### Carbon vacancies compared by maximum shift of a host atom, outward shift of the neighbours, density of states near the Fermi level and defect formation energy

The table lists maximum shift of a host atom, outward shift of the neighbours, density of states near the Fermi level and defect formation energy for 7 carbon vacancies. All values were calculated with PBE in VASP 6.6.1.

```
crystal     crystal structure                                               defect  max. shift of a host atom (Å)  mean outward shift of neighbours (Å)  DOS within 0.4 eV of the Fermi level (states/eV per atom)  defect formation energy (eV)
TaNbC2                  P-6m2           C vacancy (next to 6 Nb), cell of 31 atoms                            0.1                                  0.08                                                      0.269                           1.0
LiBC5                    Amm2            C vacancy (site 3 of 3), cell of 27 atoms                            0.2                                  0.05                                                      0.114                           5.5
Zr3NbC4                  R-3m           C vacancy (next to 6 Zr), cell of 31 atoms                            0.1                                  0.08                                                      0.270                           1.1
Si5Ge2SnC4               P3m1            C vacancy (site 3 of 4), cell of 35 atoms                            1.1                                 -0.19                                                      0.189                           1.9
HfNbCN                   P3m1                          C vacancy, cell of 35 atoms                            0.1                                  0.05                                                      0.284                           1.7
Ta3NbC4                  R-3m  C vacancy (next to 3 Nb and 3 Ta), cell of 31 atoms                            0.1                                  0.06                                                      0.349                           0.4
ZrHf7C8                P4/mmm            C vacancy (site 2 of 4), cell of 31 atoms                            0.1                                  0.07                                                      0.190                           1.4
```

The C vacancy in Ta3NbC4 has the highest density of states near the Fermi level in the table, at 0.349 states/eV per atom. The C vacancy in LiBC5 has the lowest density of states near the Fermi level, at 0.114 states/eV per atom. In most cases, the maximum shift of a host atom is smaller when the density of states near the Fermi level is higher. This is a tendency, not a law. Take the C vacancy in Si5Ge2SnC4 and the C vacancy in LiBC5. The C vacancy in Si5Ge2SnC4 has the higher density of states near the Fermi level, 0.189 states/eV per atom against 0.114 states/eV per atom. But its maximum shift of a host atom is larger, 1.1 Å against 0.2 Å. Of the crystals listed, 4 contain niobium. On average their density of states near the Fermi level is 0.293 states/eV per atom, against 0.164 states/eV per atom for the rest. All defects here are neutral. Energies refer to atoms exchanged with the pure elements.